The table below lists the band gaps of 10 crystals that contain aluminium, calculated with WC in SIESTA. Before these calculations, the structures had been relaxed with another method, PBEsol. You do not need a calculation for the mean atomic mass: it is determined by the formula alone.

```
crystal             mean atomic mass (u)  band gap (eV)
LaAl2Ge2 (P-3m1)                      68          0.000
Al3Ni2Ag3 (P4mm)                      65          0.000
TiAl2Ru3 (P-3m1)                      68          0.000
La2AlBiO6 (P4/mmm)                    61          0.000
AlIn2N3 (P3m1)                        50          0.285
Al4AsP3 (P-43m)                       34          1.117
AlB2N3 (I-4m2)                        15          3.073
Al4GaBN6 (P3m1)                       23          3.637
Al3GaO6 (R3)                          25          4.753
AlHO2 (Pnma)                          15          5.944
```

- Averaged over the 3 crystals that contain oxygen, the band gap comes to 3.566 eV. The other crystals average 1.159 eV.
- If you compare the band gap and the mean atomic mass column, you will see that a larger band gap mostly goes with a lower mean atomic mass.
- Al3GaO6 and AlB2N3 go against this tendency. The band gap is 4.753 eV for Al3GaO6 and 3.073 eV for AlB2N3, so it is larger for Al3GaO6, but the mean atomic mass of Al3GaO6 is higher: 25 u compared with 15 u.